**Calculated values: band gaps of crystals with the half-Heusler structure**

For 10 crystals with the half-Heusler structure, the band gaps given below were calculated with LDA (VWN) using FLEUR MaX-R8.1. The calculations start from structures that had already been relaxed with PBEsol. The mean atomic mass is given by the composition alone and requires no calculation of the crystal.

| crystal | band gap (eV) | mean atomic mass (u) |
|---|---|---|
| ScNiSb | 0.28 | 75.1 |
| VCoSn | 0.62 | 76.2 |
| YNiSb | 0.30 | 89.8 |
| NbCoSn | 1.01 | 90.2 |
| CdCuSb | 0.00 | 99.2 |
| CdAgSb | 0.00 | 114.0 |
| ScAuSn | 0.17 | 120.2 |
| YPdBi | 0.00 | 134.8 |
| CdHgSb | 0.00 | 144.9 |
| NiReBi | 0.00 | 151.3 |

YNiSb and NbCoSn have nearly the same mean atomic mass (89.8 u and 90.2 u) but clearly different values of the band gap, at 0.30 eV and 1.01 eV. In most pairs of crystals, the one whose mean atomic mass is higher has the smaller band gap. Take NbCoSn and ScNiSb. The mean atomic mass of NbCoSn is higher, 90.2 u against 75.1 u, but its band gap, 1.01 eV, is larger than that of ScNiSb, 0.28 eV. LDA (VWN) typically underestimates band gaps relative to measurement.